This table contains calculated values of density of states near the Fermi level and work function for 15 single layers. The calculations used r2SCAN and were carried out in VASP 6.6.1. Atomic positions and cell parameters were taken from a preceding PBEsol relaxation.

| crystal | DOS within 0.2 eV of the Fermi level (states/eV per atom) | work function (eV) |
|---|---|---|
| YCl | 1.620 | 4.74 |
| FeBr2 | 0.763 | 5.15 |
| VS2 | 0.740 | 5.52 |
| SnCl5 | 0.729 | 7.16 |
| Nb3Se4S2 | 0.571 | 5.12 |
| HfNbMoS6 | 0.553 | 5.58 |
| SnP5 | 0.368 | 4.96 |
| VSnSe4 | 0.359 | 5.75 |
| SrSbSe2Br | 0.355 | 4.68 |
| NbWO4 | 0.320 | 7.40 |
| GaSbTe2Se | 0.316 | 4.98 |
| WSnSe2S2 | 0.281 | 5.43 |
| ReSeS | 0.265 | 4.53 |
| ZrSnSe4 | 0.152 | 6.02 |
| NbW3O8 | 0.110 | 7.20 |

Sorting the entries by work function does not produce any recognizable order in density of states near the Fermi level. Averaged over the 3 crystals that contain tungsten, the work function is 6.68 eV. Averaged over the rest, it is 5.35 eV.